The following table reports calculated band gap and formation energy for 13 crystals that contain magnesium, obtained with PBEsol in GPAW 26.7.0.

```json
[
  {"crystal": "Mg2HgSeS2 (Imm2)", "band gap (eV)": 1.31, "formation energy (eV/atom)": -0.98},
  {"crystal": "MgMnSb2 (P4/nmm)", "band gap (eV)": 0.00, "formation energy (eV/atom)": -0.02},
  {"crystal": "Mg6GaSb (Pmm2)", "band gap (eV)": 0.00, "formation energy (eV/atom)": -0.09},
  {"crystal": "MgSnO3 (I4/mcm)", "band gap (eV)": 1.61, "formation energy (eV/atom)": -1.84},
  {"crystal": "MgZn3SeS3 (Cm)", "band gap (eV)": 1.90, "formation energy (eV/atom)": -0.91},
  {"crystal": "Mg2Zn3CdO6 (Pmmm)", "band gap (eV)": 0.86, "formation energy (eV/atom)": -1.74},
  {"crystal": "Mg3CoF8 (Cmmm)", "band gap (eV)": 0.48, "formation energy (eV/atom)": -3.04},
  {"crystal": "K2MgCl2F2 (I4/mmm)", "band gap (eV)": 5.04, "formation energy (eV/atom)": -2.45},
  {"crystal": "Mg3Cd5Si4 (P-43m)", "band gap (eV)": 0.00, "formation energy (eV/atom)": 0.04},
  {"crystal": "Mg3Zn2O5 (Immm)", "band gap (eV)": 2.25, "formation energy (eV/atom)": -2.21},
  {"crystal": "MgAg (P3m1)", "band gap (eV)": 0.00, "formation energy (eV/atom)": -0.06},
  {"crystal": "MgAg2SnTe4 (Aem2)", "band gap (eV)": 0.00, "formation energy (eV/atom)": -0.26},
  {"crystal": "MgCoAsCl (P3m1)", "band gap (eV)": 0.00, "formation energy (eV/atom)": -0.04}
]
```

In general, the formation energy decreases as the band gap increases, so that a larger band gap mostly goes with a lower formation energy. Comparing MgZn3SeS3 and Mg3CoF8 shows a deviation from this behaviour, since MgZn3SeS3 combines a larger band gap (1.90 eV against 0.48 eV) with a formation energy that is higher (-0.91 eV/atom against -3.04 eV/atom).

Band gaps from PBEsol are generally smaller than measured gaps, and the values here should be read accordingly. The calculations leave open whether all of the crystals considered can be made, as some of them exist only on paper.